## Calculated density, formation energy, lattice parameter a and density of states near the Fermi level for crystals of space group P4mm that contain bismuth

The table lists 6 crystals of space group P4mm that contain bismuth together with their density, formation energy, lattice parameter a and density of states near the Fermi level, as calculated with PBE in the unnamed plane-wave code.

| crystal | density (g/cm³) | formation energy (eV/atom) | a (Å) | DOS within 0.2 eV of the Fermi level (states/eV per atom) |
|---|---|---|---|---|
| MnBiSO2 | 6.6 | -1.12 | 3.8028 | 0.13 |
| CuBiO2 | 8.4 | -0.68 | 4.0720 | 0.20 |
| NiBiSO2 | 7.1 | -0.67 | 3.7936 | 0.63 |
| RhBiSO2 | 7.6 | -0.62 | 3.9761 | 0.48 |
| Zn2Ni2BiAs | 9.1 | -0.03 | 3.6204 | 0.47 |
| Cu3Sn2Bi3 | 9.5 | 0.21 | 3.4287 | 0.48 |

On the whole, the lattice parameter a goes down as the formation energy goes up, although some crystals may not fit the trend. The trend does not hold for CuBiO2 compared with MnBiSO2. With -0.68 eV/atom against -1.12 eV/atom, CuBiO2 has the higher formation energy, but its lattice parameter a of 4.0720 Å is larger than that of MnBiSO2, which is 3.8028 Å. None of the other crystals reaches the lattice parameter a of CuBiO2, which is 4.0720 Å, and none goes below that of Cu3Sn2Bi3, which is 3.4287 Å.

Not every crystal in this list is known to be makeable, and calculations like these cannot tell us. Some exist only on paper.